The table below lists the density, minimum direct gap and mean nearest-neighbour distance of 7 crystals with the half-Heusler structure, which I calculated with SCAN in GPAW. Unlike the calculated columns, the mean atomic mass needs nothing beyond the formula.

```
crystal  density (g/cm³)  minimum direct gap (eV)  mean nearest-neighbour distance (Å)  mean atomic mass (u)
VFeP                 6.1                     1.33                                 2.30                    46
NaSrP                2.7                     2.18                                 3.05                    47
YNiSb                7.2                     1.35                                 2.72                    90
ZrPtGe              10.4                     2.15                                 2.65                   120
TiIrSb              10.7                     1.98                                 2.63                   121
ZrIrSb              10.9                     1.90                                 2.72                   135
HfIrSb              13.5                     1.23                                 2.70                   164
```

In general, a higher mean atomic mass goes with a higher density in this set, with some exceptions. I find that NaSrP and VFeP break the tendency. NaSrP has the higher mean atomic mass (47 u to 46 u), while its density, 2.7 g/cm³, is lower than that of VFeP, 6.1 g/cm³. Although the atoms of NaSrP are heavier, it is less dense than VFeP because they take up more room, 28.99 Å³ per atom against 12.43 Å³.